### Surface energy and mean nearest-neighbour distance for a set of films with (100) faces that contain oxygen

The table lists 18 films with (100) faces that contain oxygen with their surface energy and mean nearest-neighbour distance. We calculate all values with MACE-MPA-0+D3(BJ) in MACE.

```
crystal         crystal structure    film  surface energy (J/m²)  mean nearest-neighbour distance (Å)
Sr2MgB2O6(100)               C2/m   4.0 Å                    1.3                               1.6560
SnSiO4(100)               P-42_1m   4.5 Å                    0.7                               1.6990
MgSiO3(100)                  C2/m  20.8 Å                    1.2                               1.7791
ZrTiO4(100)                Pmn2_1   3.9 Å                    0.6                               1.8564
TiO2(100)                I4_1/amd   7.6 Å                    0.8                               1.8651
MgGeO3(100)                  C2/m  10.7 Å                    1.1                               1.8790
GeSnO4(100)                  Cmmm  13.1 Å                    1.3                               1.9181
ZnSnO3(100)                  C2/m  12.6 Å                    0.9                               1.9745
HfO2(100)                  Pca2_1   7.8 Å                    1.5                               2.0037
SnO2(100)                    Pbcn   4.8 Å                    1.8                               2.0069
Sr2ZrTiO6(100)               I4/m   5.7 Å                    1.1                               2.0201
MgSnO2(100)                P4/nmm   7.8 Å                    1.1                               2.0341
ZrO2(100)                P4_2/mnm  12.3 Å                    1.3                               2.0522
Mg5CdO6(100)                 C2/m  13.9 Å                    2.6                               2.0847
Sr2HfSnO6(100)               I4/m   5.7 Å                    1.4                               2.0952
Sr2ZrHfO6(100)               I4/m   5.7 Å                    1.3                               2.0961
LaCuSO(100)                P4/nmm   4.0 Å                    1.0                               2.2678
BaBiBrO2(100)                I4mm   4.1 Å                    0.6                               2.4510
```

Group the crystals. Those that contain titanium (3 of them) average 0.8 J/m² in surface energy. The remaining ones average 1.3 J/m². In this table the surface energy and the mean nearest-neighbour distance show no clear relation.